Calculated mean nearest-neighbour distance and formation energy for crystals that contain antimony

The table lists the mean nearest-neighbour distance and formation energy of 17 crystals that contain antimony. I calculated all values with PBE in VASP.

| crystal | mean nearest-neighbour distance (Å) | formation energy (eV/atom) |
|---|---|---|
| Si2GeSb4 (P2_1/m) | 2.666 | 0.33 |
| InB3Sb2P2 (Pm) | 2.076 | 0.16 |
| Al4B2Sb4AsP (P3m1) | 2.377 | 0.03 |
| In4Bi3Sb (Pmma) | 3.119 | 0.00 |
| GaIn5Sb4P2 (Cm) | 2.660 | -0.13 |
| BiSb3Te3Se3 (Cm) | 2.907 | -0.21 |
| In3SbTe5Se (Cm) | 2.898 | -0.25 |
| AlGaSbAs (Pm) | 2.542 | -0.25 |
| Al6Sb3As2P (Cm) | 2.501 | -0.29 |
| K4SbP2 (Cmcm) | 3.045 | -0.36 |
| B2SbN3 (Cm) | 1.556 | -0.37 |
| Sc6BiSb (P-6m2) | 3.167 | -0.41 |
| Mg3Pt3SnSb (Pmm2) | 2.749 | -0.43 |
| Na6SbPTe8 (Amm2) | 2.865 | -0.50 |
| YbScSb4 (Amm2) | 3.096 | -0.53 |
| Y3Al3Sb2N8 (Pm) | 2.023 | -0.86 |
| Bi3SbO7 (P-1) | 2.094 | -1.34 |

At the top of the mean nearest-neighbour distance range is Sc6BiSb with 3.167 Å, and at the bottom is B2SbN3 with 1.556 Å. The formation energy does not follow the mean nearest-neighbour distance in any clear way here. For InB3Sb2P2 the formation energy is 0.16 eV/atom and for Bi3SbO7 it is -1.34 eV/atom, a clear difference, even though their mean nearest-neighbour distance values, 2.076 Å and 2.094 Å, are nearly the same.